# Calculated volume per atom and band gap of crystals that contain magnesium

Listed here are 9 crystals that contain magnesium together with their volume per atom and band gap. All values were obtained from SCAN calculations carried out in VASP 6.6.1.

| crystal | structure | volume per atom (Å³) | band gap (eV) |
|---|---|---|---|
| MgZnO2 | P-4m2 | 11.7 | 2.463 |
| MgHgS2 | I-42d | 23.9 | 1.636 |
| CaLiMg2 | P4/mmm | 25.7 | 0.000 |
| MgSb2O6 | P-42_1m | 11.5 | 0.674 |
| MgIn2O4 | spinel | 12.7 | 2.522 |
| Ca2MgAsN | P4/mmm | 19.2 | 0.000 |
| Mg3In | P6_3/mmc | 21.9 | 0.000 |
| Li2MgTl | Heusler | 18.0 | 0.000 |
| Mg3ZnO4 | Pm-3m | 9.3 | 3.006 |

Values of the volume per atom extend from 25.7 Å³ in the case of CaLiMg2 to 9.3 Å³ in the case of Mg3ZnO4. Across the table, the volume per atom is usually smaller where the band gap is larger. The tendency does not hold for MgHgS2 and Li2MgTl: MgHgS2 has the larger band gap of the two, 1.636 eV against 0.000 eV, but its volume per atom, 23.9 Å³, is larger than that of Li2MgTl, 18.0 Å³. Averaged over the 4 crystals that contain oxygen, the volume per atom is 11.3 Å³. The remaining crystals give a mean of 21.7 Å³.